### Density, mean nearest-neighbour distance and density of states near the Fermi level for a set of crystals of space group P3m1

Calculated values of density, mean nearest-neighbour distance and density of states near the Fermi level are reported here for 6 crystals of space group P3m1. All calculations used PBE as implemented in GPAW.

| crystal | density (g/cm³) | mean nearest-neighbour distance (Å) | DOS within 0.2 eV of the Fermi level (states/eV per atom) |
|---|---|---|---|
| SiGe3Sn4 | 5.1 | 2.62 | 0.03 |
| Ga2In2BiAs3 | 5.8 | 2.62 | 0.12 |
| ZnAl2GeC | 4.0 | 2.29 | 0.41 |
| Al5NiCuPt2 | 7.1 | 2.49 | 0.53 |
| Co2CuAg | 9.2 | 2.51 | 0.57 |
| Zr2Mo3Sn2C3 | 6.8 | 2.30 | 0.68 |

Of all entries, Co2CuAg shows the highest density (9.2 g/cm³) and ZnAl2GeC the lowest (4.0 g/cm³). Density of states near the Fermi level and density tend to move together here. Crystals with a higher density of states near the Fermi level mostly show a higher density. The tendency does not hold for ZnAl2GeC compared with SiGe3Sn4. With density of states near the Fermi level values of 0.41 states/eV per atom and 0.03 states/eV per atom, their densities are 4.0 g/cm³ and 5.1 g/cm³, so the density of ZnAl2GeC is lower.